For 6 crystals of the CsCl type, the table gives the formation energies as calculated with HSE06 in the unnamed plane-wave code. The column of mean atomic mass follows from the chemical formula and was not calculated.

| crystal | mean atomic mass (u) | formation energy (eV/atom) |
|---|---|---|
| LiH | 4.0 | -0.208 |
| CaO | 28.0 | -2.500 |
| TiCo | 53.4 | -0.097 |
| CoGa | 64.3 | -0.117 |
| BaO | 76.7 | -2.238 |
| SrTe | 107.6 | -1.698 |

Of the crystals in the table, TiCo has the highest formation energy, -0.097 eV/atom, and CaO the lowest formation energy, -2.500 eV/atom. No tendency connects the formation energy with the mean atomic mass among these crystals.